Below are the calculated maximum zone-centre phonon frequency without LO shift, lattice parameter a, bulk modulus and formation energy of 7 crystals of space group P-6 that contain phosphorus. All values were obtained with PBEsol in the unnamed code.

```
crystal	max. phonon at Γ, no LO shift (cm⁻¹)	a (Å)	bulk modulus (GPa)	formation energy (eV/atom)
TaReMoP3	432.59	5.6068	242	-0.70
TaWMoP3	427.44	5.6182	236	-0.77
TaVMoP3	403.36	5.5375	212	-0.90
TaNbMoP3	396.00	5.6536	216	-0.96
Ca3Ag3As2P	255.36	7.0365	73	-0.81
Ca3Ag3Bi2P	242.03	7.3786	60	-0.65
Ca3Ag3Sb2P	239.58	7.2541	66	-0.75
```

As a rule, though with exceptions, the crystals with a higher maximum zone-centre phonon frequency without LO shift also have a higher bulk modulus. The tendency does not hold for TaVMoP3 and TaNbMoP3. The maximum zone-centre phonon frequency without LO shift of TaVMoP3 is higher, 403.36 cm⁻¹ against 396.00 cm⁻¹, but its bulk modulus, 212 GPa, is lower than that of TaNbMoP3, 216 GPa.

The mean bulk modulus is 66 GPa among the 3 crystals that contain calcium and 226 GPa among the others. Down one group of the periodic table, the series Ca3Ag3As2P 73 GPa, Ca3Ag3Sb2P 66 GPa, Ca3Ag3Bi2P 60 GPa shows a bulk modulus that falls step by step. At 242 GPa, the bulk modulus of TaReMoP3 is the highest in the set. That of Ca3Ag3Bi2P, 60 GPa, is the lowest.